Computed net spin moment per atom, density, elastic constant C33 and elastic constant C11 of crystals of two elements

For 6 crystals of two elements, the net spin moment per atom, density, elastic constant C33 and elastic constant C11 were calculated with r2SCAN in the unnamed code and collected in the table below.

```
crystal,structure,net moment per atom (μB),density (g/cm³),C33 (GPa),C11 (GPa)
Fe7Ni2,P-31m,2.4,8.0,339.65,238.71
Ru2Ge3,I4/mmm,0.3,9.6,276.21,268.38
Co4W,I4/m,1.1,12.1,275.74,367.47
CrPd4,I4/m,0.7,10.7,198.44,219.84
VAu3,P4/mmm,0.0,15.8,189.94,183.91
VAg3,P4/mmm,0.0,9.3,146.59,127.79
```

The elastic constant C33 was highest for Fe7Ni2 and lowest for VAg3, with values of 339.65 GPa and 146.59 GPa. Where the elastic constant C33 was higher, the net spin moment per atom was mostly larger too. Ru2Ge3 and Co4W did not fit this. The elastic constant C33 of Ru2Ge3 was higher (276.21 GPa against 275.74 GPa), but its net spin moment per atom, 0.3 μB, was smaller than the 1.1 μB of Co4W.